### Results for crystals of space group Fm-3m that contain carbon: density and volume per atom

For 16 crystals of space group Fm-3m that contain carbon, the density and volume per atom were calculated with PBE using VASP, and the results are gathered in the following table. The column of mean atomic masses stands apart from the rest, as these values follow from the formula rather than from the calculations.

```
crystal      mean atomic mass (u)  density (g/cm³)  volume per atom (Å³)
Nb3C                        72.68             8.13                 14.84
Cu3C                        50.66             7.91                 10.63
PtH6C2                      25.02             7.51                  5.53
OsC6                        37.47             6.62                  9.40
Ga3C                        55.29             5.88                 15.62
ZrC3                        31.81             5.17                 10.22
Ti6C                        42.74             4.62                 15.38
Sc3C                        36.72             3.65                 16.72
MgGaTl2C6N6                 41.18             3.29                 20.80
Si6C                        25.79             3.03                 14.13
C3N                         12.51             3.02                  6.89
B3C                         11.11             2.85                  6.48
Cs2CaPtC6N6                 41.07             2.80                 24.33
C7N                         12.26             2.71                  7.51
Al3C                        23.24             2.69                 14.33
Be3C                         9.76             2.10                  7.73
```

As a rough tendency, rather than a strict rule, the volume per atom is larger for those crystals whose mean atomic mass is higher. An exception can be seen in Nb3C compared with Cs2CaPtC6N6, since Nb3C has a higher mean atomic mass (72.68 u as opposed to 41.07 u) but a smaller volume per atom (14.84 Å³ as opposed to 24.33 Å³). A steady rise in the volume per atom is found along B3C 6.48 Å³, Al3C 14.33 Å³, Ga3C 15.62 Å³, where one element is exchanged for the next one down its group.